For each of 6 crystals with the cubic perovskite structure, we calculated the maximum zone-centre phonon frequency without LO shift, formation energy, minimum direct gap and lattice parameter a with LDA, using CP2K.

| crystal | max. phonon at Γ, no LO shift (cm⁻¹) | formation energy (eV/atom) | minimum direct gap (eV) | a (Å) |
|---|---|---|---|---|
| LaAlO3 | 683.7 | -3.659 | 3.394 | 3.74 |
| PbTiO3 | 518.3 | -2.571 | 1.518 | 3.88 |
| RbGeBr3 | 92.6 | -1.381 | 0.196 | 5.37 |
| RbCdBr3 | 176.2 | -1.490 | 1.121 | 5.40 |
| RbCaBr3 | 242.7 | -2.275 | 4.221 | 5.53 |
| RbPbBr3 | 115.0 | -1.483 | 1.334 | 5.75 |

Sorting the table by formation energy lists the crystals in precisely the reverse order of sorting it by maximum zone-centre phonon frequency without LO shift. At the two ends of the formation energy range stand RbGeBr3, at the top with -1.381 eV/atom, and LaAlO3, at the bottom with -3.659 eV/atom.